### Computed net spin moment per atom, degree of spin polarisation near the Fermi level and density of states near the Fermi level, crystals of space group R-3m

Below are the net spin moment per atom, degree of spin polarisation near the Fermi level and density of states near the Fermi level for 8 crystals of space group R-3m. All values are my own calculations, done with PBEsol in the unnamed plane-wave code.

| crystal | net moment per atom (μB) | degree of spin polarisation (%) | DOS within 0.2 eV of the Fermi level (states/eV per atom) |
|---|---|---|---|
| Fe2Ni2Ru | 1.054 | 23.30 | 1.1 |
| NiCuO2 | 0.241 | 81.47 | 0.5 |
| Co6Cu | 1.361 | 67.34 | 1.0 |
| CaCoF6 | 0.125 | 99.97 | 0.7 |
| BaCoF6 | 0.125 | 99.98 | 0.9 |
| Co3Cu3Sn2 | 0.417 | 60.95 | 1.0 |
| Ni3Au2 | 0.322 | 70.94 | 1.4 |
| SrCoF6 | 0.125 | 99.97 | 0.8 |

On the whole, the net spin moment per atom is smaller where the degree of spin polarisation near the Fermi level is higher. An exception is Co6Cu: its degree of spin polarisation near the Fermi level is higher than that of Fe2Ni2Ru (67.34 % against 23.30 %), yet its net spin moment per atom is larger (1.361 μB against 1.054 μB). Taking only the 3 crystals that contain fluorine, I get a mean degree of spin polarisation near the Fermi level of 99.97 %, against 60.80 % for all other entries.